Work function and density of states near the Fermi level: films that contain phosphorus

Below are 13 films that contain phosphorus, each with its work function and density of states near the Fermi level as calculated with PBEsol in Quantum ESPRESSO 7.5. Before these calculations, the structures had been relaxed with PBE.

| crystal | crystal structure | film | work function (eV) | DOS within 0.2 eV of the Fermi level (states/eV per atom) |
|---|---|---|---|---|
| InP(110) | rock salt | 7.8 Å | 4.902 | 0.359 |
| Mo3SbP2(11-20) | – | 10 Å, Sb at the surface | 4.666 | 0.776 |
| MoP(11-20) | WC type | 8.1 Å | 4.620 | 0.933 |
| MoAsP(010) | Cmc2_1 | 11.6 Å | 4.795 | 0.355 |
| Mo3P2N(11-20) | – | 10 Å, N at the surface | 4.079 | 0.746 |
| TaNbAsP(010) | Imm2 | 6.8 Å | 4.737 | 0.641 |
| Mo3P2C(11-20) | – | 10 Å, C at the surface | 4.165 | 0.664 |
| MnP(001) | – | 9 Å, P at the surface | 5.011 | 0.642 |
| LaRu2P2(101) | I4/mmm | 11.4 Å | 4.678 | 0.696 |
| Mn3P2Te(001) | – | 9 Å, Te at the surface | 4.354 | 0.638 |
| Ta2AsP(010) | Imm2 | 8.6 Å | 4.769 | 0.660 |
| B3SbP2(110) | – | 10 Å, Sb at the surface | 4.050 | 0.185 |
| Ru2AsP(010) | Pmc2_1 | 19.4 Å | 4.282 | 0.543 |

Between the density of states near the Fermi level and the work function there is no clear pattern here. The work function ranges from 4.050 eV for B3SbP2(110) up to 5.011 eV for MnP(001).